The table below holds the band gap and electron affinity for 9 single layers that contain sulfur. All values are computed with HSE03 in VASP. I took the crystal structures as relaxed with PBEsol and did not relax them again.

| crystal | band gap (eV) | electron affinity (eV) |
|---|---|---|
| ZrTi3Se4S4 | 0.16 | 5.3 |
| Sn3Se4S2 | 1.56 | 5.1 |
| Zr2Hf4Se7S5 | 1.20 | 5.0 |
| GeSnSb4S8 | 0.74 | 4.9 |
| HfS3 | 1.72 | 4.7 |
| ZrS3 | 1.76 | 4.7 |
| PtSnS4 | 1.95 | 4.6 |
| Sb2S3 | 1.81 | 4.6 |
| CoPS4 | 1.95 | 4.5 |

In this table ZrTi3Se4S4 reaches the largest electron affinity, 5.3 eV, while CoPS4 has the smallest electron affinity, 4.5 eV. As a rule, the band gap is smaller where the electron affinity is larger, though not in every case. Sn3Se4S2 has a larger electron affinity than GeSnSb4S8 (5.1 eV against 4.9 eV), yet its band gap is larger (1.56 eV against 0.74 eV). Averaged over the 3 crystals that contain selenium, the electron affinity is 5.1 eV. For the rest it is 4.7 eV.